For 19 arsenic-doped crystals, the table gives the density of states near the Fermi level and substitution energy calculated with r2SCAN in VASP 6.6.1.

| crystal | crystal structure | defect | DOS within 0.4 eV of the Fermi level (states/eV per atom) | substitution energy (eV) |
|---|---|---|---|---|
| Si3Ge2C | Cm | As-doped, cell of 36 atoms | 0.09 | -0.8 |
| Hf2Ge | I4/mcm | As-doped, cell of 24 atoms | 0.37 | -0.6 |
| Ta2W2Si7Ge | Cm | As-doped, cell of 48 atoms | 0.22 | -0.2 |
| La5Sb3 | P6_3/mcm | As-doped, cell of 32 atoms | 0.92 | -0.2 |
| ZrPt3Si4 | Pm | As-doped, cell of 32 atoms | 0.43 | 0.2 |
| Ni2Ge | P6_3/mmc | As-doped, cell of 36 atoms | 0.56 | 0.3 |
| PdSi | P2_13 | As-doped, cell of 32 atoms | 0.35 | 0.3 |
| HfTiW2Si4 | Pm | As-doped, cell of 32 atoms | 0.49 | 0.5 |
| Pd2Si | P-62m | As-doped, cell of 27 atoms | 0.19 | 0.6 |
| Ge | diamond | As-doped, cell of 32 atoms | 0.18 | 0.7 |
| Ru | hcp | As-doped, cell of 36 atoms | 0.82 | 0.8 |
| Rh3Pb2Se2 | R-3m | As-doped, cell of 28 atoms | 0.50 | 0.8 |
| Hf3Te2Se2S2 | – | As-doped, sheet, cell of 27 atoms | 0.10 | 0.9 |
| TaWMoP3 | P3m1 | As-doped, cell of 24 atoms | 0.40 | 1.0 |
| FeSi | CsCl type | As-doped, cell of 32 atoms | 0.61 | 2.5 |
| HfTi3N2 | Amm2 | As-doped, cell of 24 atoms | 0.48 | 4.0 |
| TaC | rock salt | As-doped, cell of 54 atoms | 0.27 | 5.1 |
| NbN | WC type | As-doped, cell of 36 atoms | 0.12 | 5.4 |
| MgCu2O3 | Pmmn | As-doped, cell of 48 atoms | 0.35 | 5.9 |

The highest substitution energy in the table belongs to As-doped MgCu2O3 (5.9 eV), the lowest to As-doped Si3Ge2C (-0.8 eV). Across the table, knowing the density of states near the Fermi level of a crystal says little about its substitution energy.